For 9 crystals that contain mercury, the density and volume per atom were calculated with PBEsol, using VASP 6.6.1. The results are given in the following table. The column for mean atomic mass is obtained from the formula of each crystal and not from the calculations.

```
crystal       structure  density (g/cm³)  volume per atom (Å³)  mean atomic mass (u)
Mg2HgPbSe4         P3m1            5.416                 29.60                  96.5
Cd3HgS4            P3m1            5.531                 25.00                  83.3
Cu2HgGeS4           I-4            5.602                 19.58                  66.1
RbNdMgHg          F-43m            5.776                 32.68                 113.7
Ag2HgSnSe2S2       Fmm2            6.138                 25.60                  94.6
AlInHgTe4           I-4            6.154                 32.87                 121.8
CdHg2SnTeS3      I4/mmm            7.796                 22.79                 107.0
Hg10TeSe8S           Cm            7.962                 29.17                 139.9
Hg4TeSe3           P3m1            7.965                 30.41                 145.9
```

Among these crystals the volume per atom is largest for AlInHgTe4 (32.87 Å³) and smallest for Cu2HgGeS4 (19.58 Å³). A larger volume per atom mostly goes together with a higher mean atomic mass in this table. Against the tendency, RbNdMgHg shows a larger volume per atom than Hg10TeSe8S (32.68 Å³ against 29.17 Å³) together with a lower mean atomic mass (113.7 u against 139.9 u). Another exception is found for Ag2HgSnSe2S2 and CdHg2SnTeS3. Although Ag2HgSnSe2S2 has the larger volume per atom (25.60 Å³, against 22.79 Å³ for CdHg2SnTeS3), its mean atomic mass of 94.6 u is lower than that of CdHg2SnTeS3, which is 107.0 u. Although Mg2HgPbSe4 and Hg10TeSe8S are close in volume per atom, at 29.60 Å³ and 29.17 Å³, their mean atomic mass is 96.5 u and 139.9 u respectively. For the 5 entries that contain sulfur, the mean volume per atom comes to 24.43 Å³. The rest of the table averages 31.39 Å³.